**Crystals with the rock-salt structure: bulk modulus, lattice parameter a, shear modulus and density**

In the following table, 7 crystals with the rock-salt structure are compared by their bulk modulus, lattice parameter a, shear modulus and density. These values come from calculations with SCAN in GPAW 26.7.0.

| crystal | bulk modulus (GPa) | a (Å) | shear modulus (GPa) | density (g/cm³) |
|---|---|---|---|---|
| PbS | 58.78 | 5.9517 | 32.8 | 7.54 |
| GeTe | 52.69 | 5.9267 | 45.4 | 6.39 |
| GaAs | 83.41 | 5.3214 | 27.0 | 6.38 |
| GeSe | 64.65 | 5.6028 | 47.1 | 5.73 |
| SnS | 58.80 | 5.8027 | 33.9 | 5.13 |
| GeS | 71.33 | 5.3842 | 53.2 | 4.46 |
| LiH | 36.13 | 4.0177 | 43.3 | 0.81 |

When the crystals are compared, those with a higher density usually also show a larger lattice parameter a, though there may be exceptions. GaAs departs from this tendency: its density is higher than that of SnS (6.38 g/cm³ against 5.13 g/cm³), yet its lattice parameter a is smaller (5.3214 Å against 5.8027 Å). PbS has the largest lattice parameter a in the table (5.9517 Å), while the smallest lattice parameter a belongs to LiH (4.0177 Å).